**Computed maximum atomic spin moment and outward shift of the neighbours of selected point defects in crystals that contain nitrogen**

The following table gives calculated maximum atomic spin moment and outward shift of the neighbours for 15 point defects in crystals that contain nitrogen. The calculations used PBE and were carried out with the unnamed plane-wave code.

```
crystal     crystal structure                                               defect  max. spin moment of an atom (μB)  mean outward shift of neighbours (Å)
Ta2NbVN4                   Cm           Ta vacancy (site 1 of 2), cell of 23 atoms                              0.73                                  0.09
SiGe5N8                    Pm           Ge vacancy (site 4 of 5), cell of 41 atoms                              0.64                                  0.01
AlGa2N3                P6_3mc           Ga vacancy (site 2 of 2), cell of 47 atoms                              0.51                                  0.18
Sc3AlGa2N6                 Cm           Ga vacancy (site 1 of 2), cell of 35 atoms                              0.49                                  0.28
GaIn3N4                 P-43m                         Ga vacancy, cell of 31 atoms                              0.47                                  0.42
Al3Ga2InN6                 P1           Ga vacancy (site 2 of 2), cell of 35 atoms                              0.46                                  0.26
Sr6GaN5              P6_3/mcm                         Sr vacancy, cell of 23 atoms                              0.45                                  0.20
Ta4Co2N                 Fd-3m                         Co vacancy, cell of 27 atoms                              0.42                                 -0.01
Si3Ge3N8                   Pm           Si vacancy (site 1 of 3), cell of 27 atoms                              0.32                                  0.45
YGa2N3                   P3m1                          Y vacancy, cell of 23 atoms                              0.18                                 -0.03
Ti2N2O                 Cmc2_1                          N vacancy, cell of 29 atoms                              0.12                                 -0.02
ScAlN2                 Pmn2_1  N vacancy (next to 3 Al and 1 Sc), cell of 31 atoms                              0.10                                  0.00
Si9Ge3N16                  P1           N vacancy (site 3 of 16), cell of 27 atoms                              0.09                                 -0.04
Si3N4                  P6_3/m            N vacancy (site 2 of 2), cell of 41 atoms                              0.05                                 -0.08
In2PN                   P-4m2                          P vacancy, cell of 31 atoms                              0.05                                 -0.23
```

Within the table, the outward shift of the neighbours is largest for the Si vacancy in Si3Ge3N8, at 0.45 Å, and smallest for the P vacancy in In2PN, at -0.23 Å. As a tendency, the maximum atomic spin moment is larger for crystals whose outward shift of the neighbours is larger. One case that departs from this is the Si vacancy in Si3Ge3N8, whose outward shift of the neighbours of 0.45 Å exceeds the 0.01 Å of the Ge vacancy in SiGe5N8, while its maximum atomic spin moment of 0.32 μB is smaller than the 0.64 μB of the Ge vacancy in SiGe5N8.